**A table of formation energy, effective hole mass, band gap and mean nearest-neighbour distance for crystals that contain molybdenum**

We start with a table of 10 crystals that contain molybdenum. Its columns show the formation energy, effective hole mass, band gap and mean nearest-neighbour distance, each calculated with the unnamed plane-wave code at the r2SCAN+D3(BJ) level.

```
crystal     structure  formation energy (eV/atom)  hole mass (mₑ)  band gap (eV)  mean nearest-neighbour distance (Å)
WMoTe2Se2       P-6m2                       -0.39           0.625          0.387                                 2.63
MoTeSe          P-6m2                       -0.50           0.983          0.537                                 2.62
W2MoTe3Se3         Cm                       -0.38           1.185          0.947                                 2.59
MoTeSe           Pnma                       -0.51           1.207          0.964                                 2.59
WMoSe2S2        P-6m2                       -0.83           0.771          0.558                                 2.47
WMoSe3S        Pmn2_1                       -0.77           0.858          0.969                                 2.47
W2Mo3Se7S3         Cm                       -0.80           0.824          1.019                                 2.46
Mo2TeS3        Pmn2_1                       -0.85           0.939          0.783                                 2.45
MoS2         P6_3/mmc                       -1.07           0.724          0.999                                 2.40
Ba3MoO6          C2/m                       -2.83           1.832          2.360                                 2.14
```

The mean nearest-neighbour distance and the band gap tend to move in opposite directions in this table, although not without exception. Compared with Mo2TeS3, WMoSe3S has the larger mean nearest-neighbour distance (2.47 Å against 2.45 Å), yet its band gap of 0.969 eV is larger than the 0.783 eV of Mo2TeS3. We see this again for W2MoTe3Se3 and WMoSe2S2. Here W2MoTe3Se3 has the larger mean nearest-neighbour distance, 2.59 Å compared with 2.47 Å for WMoSe2S2. Even so, its band gap is larger, at 0.947 eV as opposed to 0.558 eV. The largest band gap in this table is that of Ba3MoO6, 2.360 eV, while the smallest is that of WMoTe2Se2, 0.387 eV.